## Crystals of space group I4_1/a: elastic constant C12 and lattice parameter a

None of the values in this table are measured. The elastic constant C12 and lattice parameter a of these 9 crystals of space group I4_1/a come from PET-MAD-S 1.6 calculations carried out in UPET.

| crystal | C12 (GPa) | a (Å) |
|---|---|---|
| Li4PH | 18 | 5.371 |
| Li4AsH | 21 | 5.411 |
| BaWS4 | 27 | 6.511 |
| CaWS4 | 33 | 6.242 |
| Cu2PtO4 | 100 | 5.352 |
| Cu2PdO4 | 103 | 5.354 |
| TiV2H4 | 111 | 5.087 |
| MgMoO4 | 118 | 4.889 |
| HfGeO4 | 181 | 4.855 |

In most cases, going to a crystal with a higher elastic constant C12 brings a smaller lattice parameter a. The tendency does not hold everywhere. Take BaWS4 and Li4PH: BaWS4 has the higher elastic constant C12, 27 GPa against 18 GPa, but its lattice parameter a of 6.511 Å is larger than the 5.371 Å of Li4PH.

The highest elastic constant C12 in the table belongs to HfGeO4, at 181 GPa, and the lowest to Li4PH, at 18 GPa. Averaged over the 4 crystals that contain oxygen, the elastic constant C12 is 126 GPa, compared with 42 GPa for the remaining ones.